## Calculated formation energy, density and volume per atom of crystals of space group P4/nmm that contain arsenic

We report the formation energy, density and volume per atom of 10 crystals of space group P4/nmm that contain arsenic, calculated at the PBE level with Quantum ESPRESSO 7.5. The column for mean atomic mass is taken from the formula and is not a result of the calculations.

| crystal | formation energy (eV/atom) | density (g/cm³) | volume per atom (Å³) | mean atomic mass (u) |
|---|---|---|---|---|
| NbAsO5 | -1.885 | 4.3 | 13.52 | 35.4 |
| LiFeAs | -0.422 | 5.2 | 14.62 | 45.9 |
| SrNi2As2 | -0.632 | 6.7 | 17.68 | 71.0 |
| LaFeAsO | -1.783 | 6.8 | 17.47 | 71.4 |
| LaZn2InAs | -0.450 | 6.8 | 22.41 | 91.9 |
| SrPd2As2 | -0.756 | 7.3 | 20.48 | 90.1 |
| MnCuAs | -0.070 | 7.4 | 14.54 | 64.5 |
| MnFeAs | -0.162 | 7.6 | 13.56 | 61.9 |
| SrAu2As2 | -0.507 | 9.2 | 22.82 | 126.3 |
| SrPt2As2 | -0.741 | 10.1 | 20.55 | 125.5 |

In broad terms, the volume per atom tends to be larger where the mean atomic mass is higher. Comparing LaFeAsO with SrNi2As2 illustrates a departure from the trend. With a mean atomic mass of 71.4 u against 71.0 u, LaFeAsO might be expected to follow the pattern, yet its volume per atom of 17.47 Å³ is smaller than the 17.68 Å³ found for SrNi2As2.

A monotonic increase in the volume per atom is found for SrNi2As2 17.68 Å³, SrPd2As2 20.48 Å³, SrPt2As2 20.55 Å³, whose members differ by one element from the same group. The mean volume per atom is 20.38 Å³ for the 4 crystals that contain strontium and 16.02 Å³ for all others. Values of the volume per atom range from 13.52 Å³ for NbAsO5 to 22.82 Å³ for SrAu2As2.